### Films that contain hafnium: ionisation energy, electron affinity, surface energy and minimum direct gap

The calculations used PBE as implemented in VASP. They were carried out for 10 films that contain hafnium. The table gives the resulting ionisation energy, electron affinity, surface energy and minimum direct gap.

| crystal | crystal structure | film | ionisation energy (eV) | electron affinity (eV) | surface energy (J/m²) | minimum direct gap (eV) |
|---|---|---|---|---|---|---|
| MgHf2O5(001) | Cmcm | 15.7 Å | 5.434 | 1.8 | 1.6 | 3.8 |
| SrHfCO(11-20) | R3m | 5.2 Å | 2.827 | 2.4 | 1.5 | 0.5 |
| ZrHfO4(100) | P2_1 | 10.2 Å | 7.243 | 3.7 | 1.5 | 3.5 |
| Li2HfN2(10-11) | P-3m1 | 5.0 Å | 2.709 | 1.2 | 1.3 | 1.6 |
| HfTiO4(001) | P2/c | 7.6 Å | 6.479 | 4.0 | 1.3 | 2.4 |
| HfO2(100) | Pca2_1 | 13.2 Å | 7.027 | 2.9 | 1.2 | 4.2 |
| HfAlN2F(11-20) | P-6m2 | 8.3 Å | 3.970 | 3.5 | 1.1 | 0.5 |
| Sr2ZrHfO6(100) | I4/m | 11.6 Å | 5.951 | 2.1 | 1.1 | 3.9 |
| Sr2HfTiO6(100) | I4/m | 5.7 Å | 5.321 | 1.8 | 0.9 | 3.5 |
| HfGeTe4(110) | Cmc2_1 | 7.7 Å | 4.769 | 4.3 | 0.5 | 0.5 |

Split the table into the 7 crystals that contain oxygen and the others. The mean minimum direct gap is 3.1 eV in the first group. It is 0.9 eV in the second. Where the ionisation energy is higher, the minimum direct gap is mostly larger too. ZrHfO4(100) and Sr2ZrHfO6(100) go against this tendency. ZrHfO4(100) has the higher ionisation energy, 7.243 eV against 5.951 eV. Yet its minimum direct gap is smaller, 3.5 eV against 3.9 eV. A further counterexample is HfTiO4(001) compared with MgHf2O5(001). The ionisation energy of HfTiO4(001) is 6.479 eV. The ionisation energy of MgHf2O5(001) is 5.434 eV. Even so, the minimum direct gap of HfTiO4(001) is smaller: 2.4 eV for HfTiO4(001) against 3.8 eV for MgHf2O5(001).